Calculations with PET-OMat-S in UPET 0.3.1 gave the substitution energy and distance to the site's neighbours of 16 point defects in crystals that contain oxygen, which are collected in the table.

| crystal | crystal structure | defect | substitution energy (eV) | mean distance to neighbours (Å) |
|---|---|---|---|---|
| AlCuO2 | R-3m | Si-doped, cell of 28 atoms | 2.25 | 1.821 |
| TiO2 | P4_2/mnm | Ge-doped, cell of 24 atoms | 4.40 | 1.935 |
| TaPO5 | C2/c | Sn-doped, cell of 28 atoms | 5.40 | 1.941 |
| Zn2SiO4 | I-42d | Sn-doped, cell of 28 atoms | 4.52 | 1.975 |
| HfTi3O8 | Immm | Nb-doped, cell of 36 atoms | 1.34 | 2.019 |
| ZrHfTi2O8 | Imm2 | Nb-doped, cell of 36 atoms | 1.24 | 2.026 |
| Sc2O3 | C2/m | Ti-doped, cell of 45 atoms | 1.38 | 2.027 |
| CdO | zinc blende | In-doped, cell of 32 atoms | -1.16 | 2.113 |
| Sc3GaO6 | R-3 | Zr-doped, cell of 40 atoms | 0.18 | 2.114 |
| In2Si2O7 | C2/m | Zn-doped, cell of 33 atoms | 2.06 | 2.169 |
| Zr3HfO8 | P-4m2 | Y-doped, cell of 48 atoms | 1.21 | 2.238 |
| Mg2Zn3O5 | R-3m | Ag-doped, cell of 40 atoms | 3.27 | 2.288 |
| MgZnO2 | Pmmm | Au-doped, cell of 48 atoms | 7.40 | 2.302 |
| InGaZnO4 | R3m | Sr-doped, cell of 28 atoms | -0.70 | 2.443 |
| SrCaTi2O6 | I-42m | Bi-doped, cell of 40 atoms | 4.77 | 2.564 |
| Ba2ZrSnO6 | P4/mmm | Sc-doped, cell of 30 atoms | 1.04 | 2.814 |

The highest substitution energy in the table is that of Au-doped MgZnO2, at 7.40 eV, and the lowest is that of In-doped CdO, at -1.16 eV. No clear connection between the distance to the site's neighbours and the substitution energy is apparent in these data. The distance to the site's neighbours of Ag-doped Mg2Zn3O5 is 2.288 Å and that of Au-doped MgZnO2 is 2.302 Å, almost equal. Their substitution energy, however, differs clearly: 3.27 eV against 7.40 eV.

The defects considered carry no charge, and the pure elements serve as the reference for added or removed atoms.